**Minimum optical phonon frequency and Debye temperature across crystals of space group P-3m1**

Listed here are 10 crystals of space group P-3m1 together with their minimum optical phonon frequency and Debye temperature, each obtained from a MACE-MPA-0 calculation in MACE 0.3.16.

<table>
<tr><th>crystal</th><th>min. optical phonon at Γ (cm⁻¹)</th><th>elastic Debye temperature (K)</th></tr>
<tr><td>In3Au2</td><td>31</td><td>96.74</td></tr>
<tr><td>CdPb2S3</td><td>41</td><td>194.45</td></tr>
<tr><td>YInCu2O4</td><td>41</td><td>340.33</td></tr>
<tr><td>AlInCu2O4</td><td>48</td><td>399.90</td></tr>
<tr><td>LaTiAl2O6</td><td>91</td><td>502.45</td></tr>
<tr><td>Ba3Ru2SnO9</td><td>91</td><td>419.71</td></tr>
<tr><td>CrMo3C2N2</td><td>94</td><td>684.99</td></tr>
<tr><td>NiRh2</td><td>102</td><td>463.94</td></tr>
<tr><td>Y2ScN3</td><td>127</td><td>684.98</td></tr>
<tr><td>VMoAs2</td><td>181</td><td>496.66</td></tr>
</table>

There is a broad tendency for the minimum optical phonon frequency to follow the Debye temperature, so that a higher Debye temperature mostly comes with a higher minimum optical phonon frequency. Not every pair follows it, however. For CrMo3C2N2 the Debye temperature is 684.99 K and for VMoAs2 it is 496.66 K, so CrMo3C2N2 has the higher Debye temperature, but its minimum optical phonon frequency of 94 cm⁻¹ is lower than the 181 cm⁻¹ found for VMoAs2. No crystal here exceeds VMoAs2 in minimum optical phonon frequency, and none falls below In3Au2, whose value of 31 cm⁻¹ compares with 181 cm⁻¹ for VMoAs2. The 3 crystals that contain indium have a mean minimum optical phonon frequency of 40 cm⁻¹, while the remaining ones average 104 cm⁻¹. Although LaTiAl2O6 and VMoAs2 are almost equal in Debye temperature (502.45 K and 496.66 K), they differ markedly in minimum optical phonon frequency (91 cm⁻¹ and 181 cm⁻¹).